Lattice parameters a of crystals of space group Amm2 that contain chlorine

The lattice parameters a shown below were computed for 6 crystals of space group Amm2 that contain chlorine using rev-vdW-DF2 in Quantum ESPRESSO. The mean atomic mass is not a result of the calculations but follows directly from the chemical formula.

| crystal | mean atomic mass (u) | a (Å) |
|---|---|---|
| MgNiN2Cl2 | 30.3 | 3.4212 |
| ZnNiN2Cl2 | 37.2 | 3.4162 |
| InCuBrCl | 73.4 | 3.6399 |
| InAgBrCl | 84.5 | 3.9541 |
| InAuBrCl | 106.8 | 3.5642 |
| Tl2ICl | 142.8 | 5.0219 |

In terms of lattice parameter a, the table spans from ZnNiN2Cl2, at 3.4162 Å, up to Tl2ICl, at 5.0219 Å. A larger lattice parameter a generally goes along with a higher mean atomic mass in this set. Among the departures from this tendency is MgNiN2Cl2. Its lattice parameter a of 3.4212 Å exceeds the 3.4162 Å of ZnNiN2Cl2, whereas its mean atomic mass (30.3 u) is lower than the 37.2 u found for ZnNiN2Cl2.